This table gives shortest interatomic distance and density for 11 elemental crystals. The values are not measured. They were calculated with PBE, using the unnamed plane-wave code.

\begin{tabular}{lrr}
\hline
crystal & shortest distance (Å) & density (g/cm³) \\
\hline
B (bcc) & 2.00 & 2.9 \\
Fe (diamond) & 2.11 & 6.4 \\
Os (diamond) & 2.41 & 14.7 \\
Co (hcp) & 2.48 & 9.0 \\
Si (diamond) & 2.37 & 2.3 \\
Ru (diamond) & 2.36 & 8.3 \\
Mg (hcp) & 3.19 & 1.8 \\
Na (diamond) & 3.28 & 0.7 \\
P (I4\_132) & 2.16 & 1.8 \\
Cr (Pm-3m) & 2.34 & 6.7 \\
Pb (fcc) & 3.56 & 10.8 \\
\hline
\end{tabular}

For these crystals, the density and the shortest interatomic distance are not related in any obvious way. The highest density in the table belongs to Os (14.7 g/cm³), and the lowest to Na (0.7 g/cm³).